For 16 crystals that contain indium, the Young's modulus and elastic constant C33 were obtained from LDA calculations in CP2K 2026.2 and are collected in the following table.

| crystal | Young's modulus (GPa) | C33 (GPa) |
|---|---|---|
| AlIn2As3 (P3m1) | 82.32 | 121.9 |
| GaIn2Sb2P (I-4m2) | 74.32 | 83.6 |
| YInAg2S4 (I-4) | 25.21 | 85.3 |
| Ga2InP3 (P3m1) | 116.38 | 167.6 |
| In4Sb2AsP (I-4) | 67.09 | 76.8 |
| NaInBr4 (P3m1) | 27.05 | 48.1 |
| Al4GaInP6 (P3m1) | 118.86 | 169.1 |
| AlIn2AsP2 (P3m1) | 91.95 | 137.8 |
| InAlSb2 (P-4m2) | 68.88 | 75.0 |
| InAgSe2 (P3m1) | 30.42 | 84.2 |
| ScAlIn2O6 (P-6m2) | 200.62 | 296.9 |
| In2BSb3 (I-4m2) | 66.04 | 94.5 |
| YInAg2Se4 (I-4) | 21.17 | 72.8 |
| InSbAsN (P3m1) | 61.21 | 139.8 |
| AlInS3 (R32) | 101.69 | 150.7 |
| In3SbP2 (P3m1) | 71.11 | 112.3 |

- A tendency for the elastic constant C33 to be higher in crystals whose Young's modulus is higher can be seen in the table.
- A deviation is observed for GaIn2Sb2P compared with InSbAsN. Its Young's modulus is higher (74.32 GPa against 61.21 GPa), but its elastic constant C33 (83.6 GPa) is lower than that of InSbAsN (139.8 GPa).
- Among the crystals considered, ScAlIn2O6 has the highest elastic constant C33, at 296.9 GPa, while the lowest elastic constant C33, 48.1 GPa, is obtained for NaInBr4.